## Table of density and c/a ratio for elemental crystals

Using the unnamed code with PBEsol, we calculated the density and c/a ratio of 7 elemental crystals. Here are the numbers.

| crystal | density (g/cm³) | c/a |
|---|---|---|
| Cs (I4_1/amd) | 1.92 | 3.623 |
| Ge (P4_32_12) | 5.92 | 1.173 |
| Zr (hcp) | 6.74 | 1.607 |
| Hf (P6/mmm) | 13.86 | 0.622 |
| Mg (P6/mmm) | 1.77 | 0.608 |
| Si (P4_32_12) | 2.62 | 1.192 |
| Sc (P6_222) | 3.15 | 2.513 |

Comparing the density with the c/a ratio across the table shows no clear pattern. Of all the crystals listed, Cs has the largest c/a ratio at 3.623, while Mg has the smallest at 0.608.